Maximum shift of a host atom and outward shift of the neighbours results for point defects in crystals that contain hydrogen

The following maximum shift of a host atom and outward shift of the neighbours values were obtained from MACE calculations with MACE-MPA-0. The set comprised 15 point defects in crystals that contain hydrogen.

```
crystal    crystal structure                                     defect  max. shift of a host atom (Å)  mean outward shift of neighbours (Å)
CaH2                    Pnma               Ca vacancy, cell of 23 atoms                          2.599                                 0.438
SrGa2H2                P-3m1               Ga vacancy, cell of 39 atoms                          0.328                                 0.328
KMgH3       cubic perovskite               Mg vacancy, cell of 39 atoms                          0.218                                 0.218
MnH2O2                     –        Mn vacancy, sheet, cell of 34 atoms                          1.114                                 0.183
NiH2SO5                 C2/c         S-on-Ni antisite, cell of 36 atoms                          0.536                                 0.174
Ba2CoH6O6             P2_1/c  H vacancy (site 3 of 3), cell of 29 atoms                          0.623                                 0.155
AlFe3H                 Pm-3m        Al-on-Fe antisite, cell of 40 atoms                          0.143                                 0.143
LiFePHO5                 P-1  O vacancy (site 5 of 5), cell of 35 atoms                          0.866                                 0.134
MgH2                    Imma  H vacancy (2-fold site), cell of 71 atoms                          0.211                                 0.132
RbMgHBr2                Pmmm               Br vacancy, cell of 29 atoms                          0.147                                 0.126
FeHO2                   Pnma                H vacancy, cell of 31 atoms                          0.222                                 0.120
Cu2H                    R-3m               Cu vacancy, cell of 35 atoms                          0.175                                 0.034
CsRbH2                P4/mmm        Rb-on-Cs antisite, cell of 32 atoms                          0.068                                -0.062
ZrP2H2O6                   –         P vacancy, sheet, cell of 32 atoms                          1.553                                -0.448
LiHO                       –         O vacancy, sheet, cell of 23 atoms                          1.063                                -1.063
```

The maximum shift of a host atom ranged from 0.068 Å for the Rb-on-Cs antisite in CsRbH2 to 2.599 Å for the Ca vacancy in CaH2. The data showed no consistent trend between the outward shift of the neighbours and the maximum shift of a host atom.